### Band gap and formation energy of crystals of four elements

Calculated values of band gap and formation energy are given for 10 crystals of four elements. The calculations used rSCAN in GPAW. Mean atomic masses are given for reference and follow from the formulae. Not all of these crystals need be makeable, as calculations of this kind do not show that, and some exist only on paper.

```
crystal      structure  band gap (eV)  mean atomic mass (u)  formation energy (eV/atom)
TiAlWMo           P4mm            0.0                  88.7                       -0.22
NaLiZn3Te4       P-43m            1.7                  81.8                       -0.65
Ga4TeSeS2           Pm            1.5                  68.7                       -0.58
SrAl2B2Se7         R32            2.2                  59.7                       -0.75
Ba2MgWO6         Fm-3m            3.3                  57.9                       -2.99
Ba2MgTeO6        Fm-3m            3.0                  52.3                       -2.54
Mg2Cu2AsP        P-6m2            0.0                  46.9                       -0.40
CuBSeS      I2_12_12_1            1.8                  46.3                       -0.31
GaBPN             P3m1            0.7                  31.4                       -0.50
Si2GeSnO8         Immm            3.4                  31.3                       -2.25
```

- On the whole, the band gap falls as the formation energy rises.
- CuBSeS and Ga4TeSeS2 run against this: CuBSeS has the higher formation energy (-0.31 eV/atom against -0.58 eV/atom), yet its band gap is larger, 1.8 eV against 1.5 eV.
- The mean formation energy is -2.59 eV/atom over the 3 crystals that contain oxygen and -0.49 eV/atom over the remainder.
- The formation energy of TiAlWMo is the highest in the table, at -0.22 eV/atom, and that of Ba2MgWO6 the lowest, at -2.99 eV/atom.